## Table of gap between filled and empty levels and maximum atomic spin moment: point defects in crystals that contain boron

Using VASP at the PBE level, I obtained the gap between filled and empty levels and maximum atomic spin moment of 13 point defects in crystals that contain boron, as listed below.

| crystal | crystal structure | defect | gap between filled and empty levels (eV) | max. spin moment of an atom (μB) |
|---|---|---|---|---|
| NaMgBO3 | C2/c | Si-doped, cell of 36 atoms | 1.12 | 0.22 |
| BP | – | P vacancy, sheet, cell of 31 atoms | 0.00 | 0.14 |
| Mg3BN3 | P6_3/mmc | Si-doped, cell of 56 atoms | 0.14 | 0.14 |
| Al2GaBAs4 | Pm | As vacancy (site 4 of 4), cell of 31 atoms | 0.00 | 0.12 |
| B3SbP2 | P3m1 | P vacancy (site 1 of 2), cell of 23 atoms | 0.37 | 0.31 |
| LuScB2O6 | R-3 | Ti-doped, cell of 40 atoms | 0.00 | 0.89 |
| B4P3N | Pmm2 | P vacancy (site 2 of 2), cell of 31 atoms | 0.00 | 0.17 |
| AlGaB4N6 | P3m1 | Ge-doped, cell of 48 atoms | 0.53 | 0.29 |
| B2SbAs | P-4m2 | Sb vacancy, cell of 31 atoms | 0.00 | 0.15 |
| Sr2MgB2O6 | C2/m | 16.7% Ge | 0.35 | 0.28 |
| Al5BN6 | R3 | N vacancy (site 4 of 4), cell of 47 atoms | 0.43 | 0.09 |
| AlBN2 | Cm | N vacancy (site 3 of 4), −0.5% biaxial strain in the (001) plane, cell of 31 atoms | 0.25 | 0.15 |
| B5AsP2N2 | Cm | As vacancy, cell of 39 atoms | 0.00 | 0.24 |

I looked for a connection between the gap between filled and empty levels and the maximum atomic spin moment but see none that is clear. In this table Ti-doped LuScB2O6 has the largest maximum atomic spin moment, 0.89 μB, and the N vacancy in Al5BN6 the smallest, 0.09 μB. I average the maximum atomic spin moment separately: 0.46 μB for the 3 crystals that contain oxygen, and 0.18 μB for the rest.